Data set: interlayer binding energy, layer spacing and mean nearest-neighbour distance of sheets that contain tellurium

For each of 12 sheets that contain tellurium, the file records the interlayer binding energy, layer spacing and mean nearest-neighbour distance as calculated with r2SCAN+D3(BJ) using GPAW.

```
crystal                           form  binding energy of the two layers (J/m²)  layer spacing (Å)  mean nearest-neighbour distance (Å)
Bi2Te2Se          parallel, Te over Te                                   0.3118            10.2412                                 3.02
Bi2TeSe2       turned 180°, Se over Se                                   0.1679            11.0019                                 2.94
ScSbTe3        turned 180°, Te over Te                                   0.1981            11.0502                                 2.93
HgPbTe2           parallel, Te over Te                                   0.1484             9.4092                                 2.88
HfTeSe            parallel, Se over Se                                   0.3173             6.5231                                 2.74
ZnSnTe2     parallel, Te over a hollow                                   0.2601             8.4324                                 2.70
GaInTe2     parallel, Te over a hollow                                   0.2344             8.7425                                 2.68
GaInTeSe       turned 180°, Te over In                                   0.2433             8.5095                                 2.63
Ti2PTe2           parallel, Te over Te                                   0.3062            10.2749                                 2.59
WTeS      turned 180°, S over a hollow                                   0.4104             6.7554                                 2.52
MoTeS             parallel, Te over Mo                                   0.4272             6.6611                                 2.52
Ga2TeSe           parallel, Te over Ga                                   0.2410             8.2867                                 2.50
```

At 0.4272 J/m², the interlayer binding energy of MoTeS is the highest in the table, whereas that of HgPbTe2, at 0.1484 J/m², is the lowest. On the whole, layer spacing and interlayer binding energy move in opposite directions: where the layer spacing is larger, the interlayer binding energy tends to be lower.

The trend does not hold for Bi2Te2Se and Ga2TeSe. Although Bi2Te2Se has the larger layer spacing of the two (10.2412 Å versus 8.2867 Å), its interlayer binding energy of 0.3118 J/m² is higher than that of Ga2TeSe (0.2410 J/m²). Ti2PTe2 and GaInTe2 also run against the trend. At 10.2749 Å, the layer spacing of Ti2PTe2 is larger than that of GaInTe2, which is 8.7425 Å. Even so, Ti2PTe2 has the higher interlayer binding energy: 0.3062 J/m², compared with 0.2344 J/m² for GaInTe2.